I ran LDA calculations in CP2K 2026.2 for 10 crystals that contain magnesium, and the table collects the resulting mean nearest-neighbour distance, Fermi velocity and density.

```
crystal     structure  mean nearest-neighbour distance (Å)  mean Fermi velocity (×10⁵ m/s)  density (g/cm³)
MgSiN2          P-6m2                               1.8498                           2.288              2.6
MgSiAsP           R3m                               2.3361                           3.406              3.0
MgNiPI           Pmm2                               2.3307                           3.703              4.3
MgTe2            R-3m                               2.8419                           3.753              4.8
MgCuPBr           R3m                               2.4384                           5.740              4.2
Mg2MnIn       Heusler                               2.9187                           6.146              4.7
MgNi2Sb       Heusler                               2.6220                           6.414              7.9
MgNiSb   half-Heusler                               2.5895                           6.961              6.4
Mg2Zn    antifluorite                               2.7537                           9.650              2.9
MgAl2Ga         I-4m2                               2.8931                          12.545              3.6
```

The highest Fermi velocity in the table belongs to MgAl2Ga, at 12.545 ×10⁵ m/s, and the lowest to MgSiN2, at 2.288 ×10⁵ m/s. The mean nearest-neighbour distance and the Fermi velocity largely move in step: the larger the one, the higher the other, as a rule. The tendency does not hold for MgTe2 compared with MgNiSb. Although the mean nearest-neighbour distance of MgTe2 is larger (2.8419 Å against 2.5895 Å), its Fermi velocity, 3.753 ×10⁵ m/s, is lower than the 6.961 ×10⁵ m/s of MgNiSb. With a mean nearest-neighbour distance of 2.9187 Å for Mg2MnIn and 2.8931 Å for MgAl2Ga, the two are nearly alike in that respect. Their Fermi velocities, 6.146 ×10⁵ m/s and 12.545 ×10⁵ m/s, are not.